Calculations with PBE, performed in GPAW, provide the Young's modulus, effective electron mass and bulk modulus of the 6 crystals of space group P4/mmm tabulated below.

<table>
<tr><th>crystal</th><th>Young's modulus (GPa)</th><th>electron mass (mₑ)</th><th>bulk modulus (GPa)</th></tr>
<tr><td>CsSnICl2</td><td>23.18</td><td>0.101</td><td>19.9</td></tr>
<tr><td>SnPb3Te4</td><td>62.00</td><td>0.129</td><td>39.4</td></tr>
<tr><td>Ba2ZrPbO6</td><td>188.66</td><td>0.295</td><td>122.2</td></tr>
<tr><td>BaSrCl4</td><td>32.26</td><td>0.491</td><td>32.0</td></tr>
<tr><td>Ba2ZrHfO6</td><td>241.24</td><td>0.516</td><td>154.3</td></tr>
<tr><td>ZrTiPb2O6</td><td>215.57</td><td>0.792</td><td>164.5</td></tr>
</table>

Of all crystals listed, ZrTiPb2O6 shows the largest effective electron mass (0.792 mₑ). At the other end of the range stands CsSnICl2, with 0.101 mₑ. Ordering the crystals by bulk modulus shows that the effective electron mass mostly follows. Those with a higher bulk modulus usually have a larger effective electron mass. The trend does not hold for all pairs. The bulk modulus of SnPb3Te4 is higher than that of BaSrCl4 (39.4 GPa against 32.0 GPa), but its effective electron mass is smaller (0.129 mₑ against 0.491 mₑ). Averaged over the 3 crystals that contain oxygen, the effective electron mass is 0.534 mₑ. The average for the other crystals is 0.240 mₑ.